Each row below is one of 7 crystals that contain rubidium, with its minimum optical phonon frequency, density and maximum zone-centre phonon frequency without LO shift as calculated by the unnamed code using r2SCAN.

\begin{tabular}{lrrrr}
\hline
crystal & structure & min. optical phonon at Γ (cm⁻¹) & density (g/cm³) & max. phonon at Γ, no LO shift (cm⁻¹) \\
\hline
Rb3As & P6\_3/mmc & 36 & 3.20 & 102 \\
RbCuSe & half-Heusler & -69 & 4.33 & 163 \\
Rb5CuSe3 & P-62m & 16 & 3.36 & 174 \\
RbGe2AsBr2 & P-6m2 & 45 & 4.55 & 200 \\
RbCaF3 & cubic perovskite & 65 & 3.44 & 417 \\
RbKNb2O6 & R3m & 154 & 5.05 & 883 \\
Rb2PtC2 & P-3m1 & 38 & 4.93 & 1826 \\
\hline
\end{tabular}

There is a general trend in the table for the density to be higher where the maximum zone-centre phonon frequency without LO shift is higher. One exception is Rb5CuSe3. Its maximum zone-centre phonon frequency without LO shift is higher than that of RbCuSe (174 cm⁻¹ against 163 cm⁻¹), yet its density is lower (3.36 g/cm³ against 4.33 g/cm³). Among the crystals in the table, RbKNb2O6 has the highest density at 5.05 g/cm³, and Rb3As has the lowest at 3.20 g/cm³.

A quick reminder about the table: imaginary phonon frequencies are listed as negative numbers, and any of them means the structure is not stable in this form.